**Density and volume per atom in crystals of space group R-3m**

For 15 crystals of space group R-3m, we calculated the density and volume per atom with PET-OMAD-S, using UPET 0.3.1. The results are collected in the table that follows. One column is different in kind: the mean atomic mass is simply worked out from the formula of each crystal.

| crystal | mean atomic mass (u) | density (g/cm³) | volume per atom (Å³) |
|---|---|---|---|
| LiHF2 | 11.5 | 2.3 | 8.473 |
| LiWO2 | 55.7 | 10.3 | 8.944 |
| Ti4C3N | 30.2 | 5.1 | 9.734 |
| Hf3Ti2N5 | 70.1 | 11.0 | 10.558 |
| Hf3NbN4 | 85.6 | 12.7 | 11.151 |
| Zr3NbC4 | 51.8 | 7.0 | 12.228 |
| Ag2Ge2O3 | 58.4 | 6.8 | 14.176 |
| Li2AgGe | 48.6 | 5.4 | 14.826 |
| Zr2AlRh4As | 87.0 | 9.3 | 15.513 |
| Ag2Sb | 112.5 | 9.3 | 20.003 |
| SrCd4S5 | 69.8 | 5.5 | 20.945 |
| Sr2BIN2 | 56.8 | 4.2 | 22.658 |
| KCd4As3 | 89.2 | 5.8 | 25.682 |
| GeBiTe2 | 134.2 | 7.8 | 28.692 |
| Pb6As3P | 149.9 | 7.7 | 32.394 |

The mean atomic mass and the volume per atom are broadly linked, in that crystals with a higher mean atomic mass mostly show a larger volume per atom. One exception is Hf3Ti2N5. Its mean atomic mass of 70.1 u is higher than the 48.6 u of Li2AgGe, but its volume per atom, at 10.558 Å³, is smaller than that of Li2AgGe, at 14.826 Å³. No crystal here exceeds Pb6As3P in volume per atom, which reaches 32.394 Å³, and none falls below LiHF2, at 8.473 Å³. The crystals LiWO2 and Sr2BIN2 have nearly the same mean atomic mass, 55.7 u and 56.8 u, yet their volume per atom differs clearly: 8.944 Å³ against 22.658 Å³. On average, the volume per atom is 24.530 Å³ for the 3 crystals that contain arsenic and 15.199 Å³ for the remaining ones.